A table of calculated net spin moment per atom and band gap for crystals that contain caesium

Calculations with r2SCAN in VASP gave the net spin moment per atom and band gap for 9 crystals that contain caesium, which are tabulated below. The geometries were taken from an earlier relaxation with PBE. The column for mean atomic mass followed from the composition alone and did not depend on the calculations.

```
crystal,structure,net moment per atom (μB),mean atomic mass (u),band gap (eV)
Cs2MnAuCl6,P-3m1,0.40,73.04,0.0
Cs2MnSnTe4,Fddd,0.62,118.73,1.0
Cs4VBiCl12,P-3m1,0.02,67.61,0.0
CsCrP2Se7,C2,0.27,72.70,1.4
CsFe2Se3,Cmcm,1.12,80.25,0.0
CsFeS2,Immm,0.00,63.22,1.4
CsTiTlAgF6,F-43m,0.10,60.70,0.0
Cs2Mo,Pnma,1.92,120.59,0.0
Cs2TlNiF6,Fm-3m,0.10,64.29,0.0
```

The mean atomic mass tended to rise with the net spin moment per atom. Against this tendency, the net spin moment per atom of CsTiTlAgF6 (0.10 μB) exceeded that of Cs4VBiCl12 (0.02 μB), while the mean atomic mass of CsTiTlAgF6, at 60.70 u, was lower than that of Cs4VBiCl12, at 67.61 u. The net spin moment per atom ranged from 0.00 μB for CsFeS2 to 1.92 μB for Cs2Mo.